# Table: minimum direct gap and ionisation energy of films with (11-20) faces

This table covers 13 films with (11-20) faces. It shows minimum direct gap and ionisation energy. These were computed with HSEsol, using the unnamed plane-wave code. The atomic positions and cells were first relaxed with PBE.

\begin{tabular}{lrrrr}
\hline
crystal & crystal structure & film & minimum direct gap (eV) & ionisation energy (eV) \\
\hline
CoAgO2(11-20) & P6\_3/mmc & 7.2 Å & 1.893 & 5.9 \\
MgZn2O3(11-20) & P3m1 & 6.5 Å & 3.371 & 6.8 \\
LaAgO2(11-20) & P6\_3/mmc & 9.6 Å & 3.576 & 4.9 \\
Ga3SbAs2(11-20) & P3m1 & 4.2 Å & 2.129 & 5.5 \\
GaInAs2(11-20) & R3m & 4.2 Å & 2.341 & 5.7 \\
Si3Sn(11-20) & R3m & 6.1 Å, H-capped & 2.028 & 5.2 \\
AlIn4Sb3As2(11-20) & R3m & 4.5 Å & 2.030 & 5.4 \\
CdHgTeSe(11-20) & P3m1 & 6.8 Å & 2.015 & 5.9 \\
Si2GeSn(11-20) & P3m1 & 10.3 Å, H-capped & 1.936 & 4.9 \\
LiGaTe2(11-20) & – & 11 Å, Te at the surface & 1.354 & 5.8 \\
AlInO3(11-20) & R3m & 9.8 Å & 2.767 & 6.7 \\
CsKPtBr3Cl3(11-20) & R3m & 15.0 Å & 2.762 & 7.5 \\
AlInCu2O4(11-20) & P-3m1 & 7.8 Å & 1.491 & 5.3 \\
\hline
\end{tabular}

Knowing the minimum direct gap of a crystal here does not help to guess its ionisation energy. The largest minimum direct gap in the table belongs to LaAgO2(11-20). The smallest belongs to LiGaTe2(11-20).